Crystals that contain zirconium: transverse speed of sound, Young's modulus and elastic constant C12

All of the numbers in the following table come from calculations with MACE-MPA-0, run in MACE. They give the transverse speed of sound, Young's modulus and elastic constant C12 of 8 crystals that contain zirconium.

```
crystal	structure	transverse speed of sound (km/s)	Young's modulus (GPa)	C12 (GPa)
Zr3Hf2C5	R-3m	4.67	469	148
Zr2VCN2	I4mm	4.53	337	148
ZrNb2CN2	P-3m1	3.83	292	187
Zr5P3C2	R-3m	4.24	263	85
Zr2SiN3	P-3m1	3.82	248	180
ZrCoGe2	P4/nmm	3.21	196	87
Zr2FeCuO6	R3	3.02	134	154
ZrHgS3	R-3c	2.13	67	64
```

As a rule of thumb for this table, a higher Young's modulus mostly comes with a higher transverse speed of sound, even if not every pair of crystals follows it. We should not expect the rule to hold for every pair. For ZrNb2CN2 and Zr5P3C2, the Young's modulus values are 292 GPa and 263 GPa, so ZrNb2CN2 has the higher one, but the transverse speed of sound values are 3.83 km/s and 4.24 km/s, and the transverse speed of sound of ZrNb2CN2 is lower.